The table below lists the maximum shift of a host atom, outward shift of the neighbours and defect formation energy of 6 point defects in crystals that contain bromine. I calculated all values with PET-OMAD-S in UPET.

```
crystal,crystal structure,defect,max. shift of a host atom (Å),mean outward shift of neighbours (Å),defect formation energy (eV)
Cu4IBr3,P-43m,"Cu vacancy, cell of 31 atoms",0.2,-0.05,-0.7
Y2C2IBr,–,"Br-on-I antisite, sheet, cell of 24 atoms",0.0,-0.01,-0.7
CsGeBr3,R3m,"Br vacancy, cell of 34 atoms",0.3,0.07,1.9
CsCaI2Br,Pmmm,"I-on-Br antisite, cell of 30 atoms",0.2,0.11,0.7
TlSbPBr,R3m,"Sb vacancy, cell of 27 atoms",0.1,0.11,2.0
Ca2CuBr2O2,–,"Ca vacancy, sheet, cell of 27 atoms",0.2,0.19,6.2
```

In most cases, the crystal with the higher defect formation energy also has the larger outward shift of the neighbours. Not every pair follows this. For the Br vacancy in CsGeBr3 the defect formation energy is 1.9 eV and for the I-on-Br antisite in CsCaI2Br it is 0.7 eV, so the Br vacancy in CsGeBr3 has the higher defect formation energy, yet the outward shift of the neighbours of the Br vacancy in CsGeBr3, 0.07 Å, is smaller than that of the I-on-Br antisite in CsCaI2Br, 0.11 Å. I average the outward shift of the neighbours separately: 0.02 Å for the 3 crystals that contain iodine, and 0.12 Å for the rest.

I treat the defects as neutral and take the pure elements as the source and sink of exchanged atoms.